## Point defects in crystals that contain selenium: outward shift of the neighbours and density of states near the Fermi level

For 11 point defects in crystals that contain selenium, I computed the outward shift of the neighbours and density of states near the Fermi level with the unnamed code at the PBEsol level, and the results are collected in the following table.

```json
[
  {"crystal": "In4AgSbSe8", "crystal structure": "R3m", "defect": "Se vacancy (next to 1 Ag and 3 In), cell of 27 atoms", "mean outward shift of neighbours (Å)": 0.42, "DOS within 0.4 eV of the Fermi level (states/eV per atom)": 0.2},
  {"crystal": "ZrHfTaSe6", "crystal structure": "–", "defect": "Se vacancy (next to 2 Ta and 1 Zr), sheet, cell of 26 atoms", "mean outward shift of neighbours (Å)": 0.40, "DOS within 0.4 eV of the Fermi level (states/eV per atom)": 0.3},
  {"crystal": "Zr4HfSe10", "crystal structure": "R-3m", "defect": "Se vacancy (site 5 of 5), cell of 44 atoms", "mean outward shift of neighbours (Å)": 0.00, "DOS within 0.4 eV of the Fermi level (states/eV per atom)": 0.4},
  {"crystal": "Cu3SbSe4", "crystal structure": "I-42m", "defect": "Sb-on-Cu antisite (site 1 of 2), cell of 32 atoms", "mean outward shift of neighbours (Å)": 0.36, "DOS within 0.4 eV of the Fermi level (states/eV per atom)": 0.4},
  {"crystal": "CuRh2Se4", "crystal structure": "spinel", "defect": "Se vacancy, cell of 27 atoms", "mean outward shift of neighbours (Å)": 0.14, "DOS within 0.4 eV of the Fermi level (states/eV per atom)": 0.4},
  {"crystal": "FeCuSe2", "crystal structure": "P-42m", "defect": "Cu-on-Fe antisite, cell of 32 atoms", "mean outward shift of neighbours (Å)": 0.05, "DOS within 0.4 eV of the Fermi level (states/eV per atom)": 0.5},
  {"crystal": "FeCu2Se2S", "crystal structure": "P3m1", "defect": "Fe-on-Cu antisite (next to 4 S), cell of 36 atoms", "mean outward shift of neighbours (Å)": -0.05, "DOS within 0.4 eV of the Fermi level (states/eV per atom)": 0.5},
  {"crystal": "NiSbSe", "crystal structure": "P2_13", "defect": "Sb vacancy, cell of 23 atoms", "mean outward shift of neighbours (Å)": 0.06, "DOS within 0.4 eV of the Fermi level (states/eV per atom)": 0.5},
  {"crystal": "Y4TeSe2", "crystal structure": "R-3m", "defect": "Y vacancy (6-fold site), cell of 27 atoms", "mean outward shift of neighbours (Å)": -0.08, "DOS within 0.4 eV of the Fermi level (states/eV per atom)": 0.7},
  {"crystal": "TiSe", "crystal structure": "Pnma", "defect": "Ti-on-Se antisite, cell of 32 atoms", "mean outward shift of neighbours (Å)": 0.03, "DOS within 0.4 eV of the Fermi level (states/eV per atom)": 0.7},
  {"crystal": "KNi2Se2", "crystal structure": "I4/mmm", "defect": "K vacancy, cell of 24 atoms", "mean outward shift of neighbours (Å)": -0.02, "DOS within 0.4 eV of the Fermi level (states/eV per atom)": 1.1}
]
```

Crystals with a larger outward shift of the neighbours mostly have a lower density of states near the Fermi level. Compared with the Se vacancy in Zr4HfSe10, the Sb vacancy in NiSbSe has a larger outward shift of the neighbours, 0.06 Å against 0.00 Å. Its density of states near the Fermi level, however, is higher: 0.5 states/eV per atom for the Sb vacancy in NiSbSe and 0.4 states/eV per atom for the Se vacancy in Zr4HfSe10. At 0.42 Å, the outward shift of the neighbours of the Se vacancy in In4AgSbSe8 is the largest in the set. The smallest outward shift of the neighbours belongs to the Y vacancy in Y4TeSe2, with -0.08 Å. Averaged over the 3 crystals that contain antimony, the outward shift of the neighbours is 0.28 Å. For the rest of the table, the mean is 0.06 Å.